### Results for crystals of space group P6_3/mmc: elastic constant C44 and density of states near the Fermi level

Using GPAW at the PBEsol level, we calculated the elastic constant C44 and density of states near the Fermi level of 9 crystals of space group P6_3/mmc. The values are listed below. Unlike the other columns, the mean atomic mass was not calculated. It is fixed by the formula of each crystal.

\begin{tabular}{lrrr}
\hline
crystal & mean atomic mass (u) & C44 (GPa) & DOS within 0.2 eV of the Fermi level (states/eV per atom) \\
\hline
Mg & 24 & 17.2 & 0.4 \\
Sn & 119 & 18.8 & 0.0 \\
Ge & 73 & 37.7 & 0.4 \\
OsB2 & 71 & 228.5 & 0.3 \\
Ca & 40 & 6.3 & 1.3 \\
Si & 28 & 47.0 & 0.4 \\
Y & 89 & 23.8 & 1.5 \\
Li3Ag & 32 & 13.5 & 0.4 \\
Ti2AlB & 33 & 84.1 & 0.7 \\
\hline
\end{tabular}

Of the crystals in the table, OsB2 has the highest elastic constant C44 (228.5 GPa) and Ca the lowest elastic constant C44 (6.3 GPa). The elastic constant C44 and the density of states near the Fermi level do not appear to be related in any clear way for these crystals.